# Mean nearest-neighbour distance, surface energy and band gap of films that contain tellurium

For this report, 15 films that contain tellurium were studied. Their mean nearest-neighbour distance, surface energy and band gap, as calculated with PBE in the unnamed plane-wave code, are shown in the table.

```
crystal,crystal structure,film,mean nearest-neighbour distance (Å),surface energy (J/m²),band gap (eV)
MgTe(001),rock salt,11.9 Å,2.8788,0.2,0.77
Ge2Sb2Te5(010),Cm,9.2 Å,2.8142,0.2,0.00
SnPb4Te2S3(010),I4mm,6.2 Å,2.8123,0.1,0.60
SnPbTeS(11-20),R3m,8.8 Å,2.7680,0.2,0.97
MnPtTe2(10-10),P-3m1,3.7 Å,2.7531,0.2,0.00
ScSb3Te2Se(11-20),R3m,4.2 Å,2.7336,0.0,0.00
GeSnTeSe(11-20),R3m,10.6 Å,2.7034,0.3,0.54
CrAgTe2(11-20),R3m,6.2 Å,2.6931,0.3,0.00
MgHgTeSe(11-20),R3m,6.7 Å,2.6540,0.2,1.38
In2Te2S(010),Cm,4.3 Å,2.5543,0.2,1.61
Pt3Te4Se2(010),Cm,4.0 Å,2.4995,0.3,0.77
Zn3Cd2Te2S3(11-20),R3m,6.3 Å,2.4534,0.2,1.70
ZnHg2TeS2(100),Imm2,8.6 Å,2.4327,0.1,1.15
Ga2TeS2(100),I4_1md,7.2 Å,2.4147,0.3,2.00
ZnBe3TeSe2S(010),Cm,7.6 Å,2.1683,0.5,1.95
```

In most cases, a crystal with a larger mean nearest-neighbour distance has a smaller band gap. An exception is MgTe(001): its mean nearest-neighbour distance is larger than that of ScSb3Te2Se(11-20) (2.8788 Å against 2.7336 Å), yet its band gap is larger (0.77 eV against 0.00 eV). SnPbTeS(11-20) and CrAgTe2(11-20) also go against the tendency. Although SnPbTeS(11-20) has a larger mean nearest-neighbour distance than CrAgTe2(11-20), at 2.7680 Å versus 2.6931 Å, the band gap of SnPbTeS(11-20) is larger, with 0.97 eV against 0.00 eV for CrAgTe2(11-20). The 7 crystals that contain sulfur have a mean band gap of 1.43 eV, while the others have a mean band gap of 0.43 eV. With 2.4327 Å and 2.4147 Å, ZnHg2TeS2(100) and Ga2TeS2(100) are very close in mean nearest-neighbour distance. Their band gap, however, is 1.15 eV for ZnHg2TeS2(100) and 2.00 eV for Ga2TeS2(100).